I have now computed volume per atom and density for 15 crystals that contain copper with LDA, running CP2K, and the results are collected in the following table. Mean atomic masses follow from the formulas alone. They are not output of the calculations. With LDA, the calculated volumes tend to be slightly smaller than measured, so the densities come out slightly too high.

```json
[
  {"crystal": "CuI2 (P4_2/nmc)", "volume per atom (Å³)": 30.6, "density (g/cm³)": 5.7, "mean atomic mass (u)": 106},
  {"crystal": "CdCu2SnTe4 (I-42m)", "volume per atom (Å³)": 29.0, "density (g/cm³)": 6.2, "mean atomic mass (u)": 109},
  {"crystal": "YCuTe2 (P3m1)", "volume per atom (Å³)": 26.5, "density (g/cm³)": 6.4, "mean atomic mass (u)": 102},
  {"crystal": "CuAgHgSnSe4 (I-4)", "volume per atom (Å³)": 25.0, "density (g/cm³)": 6.7, "mean atomic mass (u)": 101},
  {"crystal": "Cu6I3Br2F (P31m)", "volume per atom (Å³)": 22.2, "density (g/cm³)": 5.9, "mean atomic mass (u)": 78},
  {"crystal": "In2CuAgS4 (P-4m2)", "volume per atom (Å³)": 21.8, "density (g/cm³)": 5.0, "mean atomic mass (u)": 66},
  {"crystal": "Cu3AsSe2S2 (Cmm2)", "volume per atom (Å³)": 19.1, "density (g/cm³)": 5.3, "mean atomic mass (u)": 61},
  {"crystal": "GaCuS2 (I-42d)", "volume per atom (Å³)": 17.9, "density (g/cm³)": 4.6, "mean atomic mass (u)": 49},
  {"crystal": "AlCuS2 (I-42d)", "volume per atom (Å³)": 17.6, "density (g/cm³)": 3.6, "mean atomic mass (u)": 39},
  {"crystal": "Cu3AsS4 (P-43m)", "volume per atom (Å³)": 17.5, "density (g/cm³)": 4.7, "mean atomic mass (u)": 49},
  {"crystal": "ScIn3Cu4O8 (C2/m)", "volume per atom (Å³)": 13.2, "density (g/cm³)": 6.1, "mean atomic mass (u)": 48},
  {"crystal": "Sc2InCu3O6 (C2/m)", "volume per atom (Å³)": 12.7, "density (g/cm³)": 5.4, "mean atomic mass (u)": 41},
  {"crystal": "AlIn3Cu4O8 (C2/m)", "volume per atom (Å³)": 12.5, "density (g/cm³)": 6.3, "mean atomic mass (u)": 47},
  {"crystal": "InCuSnO4 (Imma)", "volume per atom (Å³)": 12.3, "density (g/cm³)": 7.0, "mean atomic mass (u)": 52},
  {"crystal": "KCuH3 (cubic perovskite)", "volume per atom (Å³)": 9.4, "density (g/cm³)": 3.7, "mean atomic mass (u)": 21}
]
```

On the whole, a higher mean atomic mass is mostly found in the crystals whose volume per atom is larger. The trend fails for AlCuS2 and InCuSnO4. AlCuS2 leads in volume per atom, 17.6 Å³ to 12.3 Å³, and yet its mean atomic mass of 39 u is lower than the 52 u of InCuSnO4. I split the table: the mean volume per atom is 12.7 Å³ for the 4 crystals that contain oxygen and 21.5 Å³ for the remaining ones.